# The effective electron mass and mean nearest-neighbour distance of crystals of four elements

For 6 crystals of four elements I calculated the effective electron mass and mean nearest-neighbour distance with rSCAN, using GPAW 26.7.0, and the following table sets out the results.

| crystal | electron mass (mₑ) | mean nearest-neighbour distance (Å) |
|---|---|---|
| YScSi2O7 (C2) | 1.927 | 1.728 |
| YInSi2O7 (C2) | 0.474 | 1.734 |
| LuYSi2O7 (C2) | 0.513 | 1.740 |
| AlGa2BN4 (Pm) | 0.349 | 1.749 |
| AlInAsP (Pmm2) | 0.307 | 2.454 |
| NaAgBrCl (R3m) | 0.324 | 2.822 |

If I compare two crystals from the table, the one with the larger mean nearest-neighbour distance more often than not has the smaller effective electron mass. Not every pair fits. For LuYSi2O7 and YInSi2O7 the mean nearest-neighbour distance is 1.740 Å and 1.734 Å, the effective electron mass 0.513 mₑ and 0.474 mₑ, so LuYSi2O7 has the larger effective electron mass in spite of its larger mean nearest-neighbour distance. The effective electron mass ranges from 0.307 mₑ for AlInAsP up to 1.927 mₑ for YScSi2O7. Among the 3 crystals that contain oxygen, the effective electron mass averages 0.971 mₑ. Among the others it averages 0.327 mₑ.